This page collects calculated values of effective hole mass and band gap for 7 crystals of space group C2. All calculations were carried out in CP2K 2026.2 with PBE. The geometries were taken from an earlier relaxation performed with r2SCAN.

\begin{tabular}{lrr}
\hline
crystal & hole mass (mₑ) & band gap (eV) \\
\hline
Si3GeO8 & 2.237 & 5.0 \\
Si6GeSnO16 & 2.888 & 4.2 \\
LuYTa2O8 & 1.878 & 4.1 \\
SiGe3O8 & 2.645 & 3.9 \\
Mg3Zn3Ga4N8 & 0.403 & 1.1 \\
Si11Sn & 0.207 & 0.6 \\
Si11C & 0.247 & 0.5 \\
\hline
\end{tabular}

- The effective hole masses range from 0.207 mₑ for Si11Sn to 2.888 mₑ for Si6GeSnO16.
- Taken as a whole, the entries with a larger band gap also show a larger effective hole mass in most cases.
- The trend does not hold for Si3GeO8 and Si6GeSnO16. Although the band gap of Si3GeO8 is larger (5.0 eV compared with 4.2 eV), its effective hole mass of 2.237 mₑ is smaller than the 2.888 mₑ of Si6GeSnO16.
- Splitting the table by whether the crystals contain oxygen gives mean effective hole masses of 2.412 mₑ for those 4 and 0.286 mₑ for the rest.